For 20 crystals that contain zinc, Fermi velocity and mean nearest-neighbour distance were computed with PBE, using SIESTA, and are collected below.

```
crystal            mean Fermi velocity (×10⁵ m/s)  mean nearest-neighbour distance (Å)
ZnCuSe2 (R3m)                                 4.0                                 2.46
Zn2NiCu (P4/mmm)                              6.8                                 2.53
MnZn (CsCl type)                              3.4                                 2.59
ZnCoNiSn (P4mm)                               4.3                                 2.59
Mn2ZnCu (P4/mmm)                              3.3                                 2.60
LiZnPd2 (Heusler)                            10.4                                 2.62
ZnSiSb2 (R3m)                                 4.3                                 2.63
ZnRe (CsCl type)                              5.5                                 2.64
LiZn (Fd-3m)                                 10.3                                 2.64
LiZn2Ag (Heusler)                            12.6                                 2.69
ZnAu (NiAs type)                              9.9                                 2.69
Mn2ZnAu (P4/mmm)                              4.9                                 2.70
Zn2AgAu (Heusler)                            14.6                                 2.73
Zn2TeSe (R-3m)                                5.8                                 2.76
MgZn2Ag (Heusler)                            12.8                                 2.78
Zn2CdAg (Heusler)                            15.4                                 2.78
Zn2SnPb (Pm)                                 11.4                                 2.79
ZnAg2 (I4/mmm)                               11.8                                 2.79
Mg2Zn (I4/mmm)                               11.9                                 2.85
Mg2ZnTl (F-43m)                              12.3                                 3.07
```

Sorting by mean nearest-neighbour distance roughly sorts by Fermi velocity as well, with a larger mean nearest-neighbour distance usually meaning a higher Fermi velocity. An exception is Mn2ZnAu against LiZnPd2. Its mean nearest-neighbour distance is larger (2.70 Å against 2.62 Å), yet its Fermi velocity is lower (4.9 ×10⁵ m/s against 10.4 ×10⁵ m/s). The 5 crystals that contain silver have a mean Fermi velocity of 13.4 ×10⁵ m/s, against 7.2 ×10⁵ m/s for the rest. Of all entries, Zn2CdAg comes out with the highest Fermi velocity (15.4 ×10⁵ m/s) and Mn2ZnCu with the lowest Fermi velocity (3.3 ×10⁵ m/s). Similar mean nearest-neighbour distance does not mean similar Fermi velocity here. LiZnPd2 (2.62 Å) and ZnRe (2.64 Å) reach 10.4 ×10⁵ m/s and 5.5 ×10⁵ m/s respectively.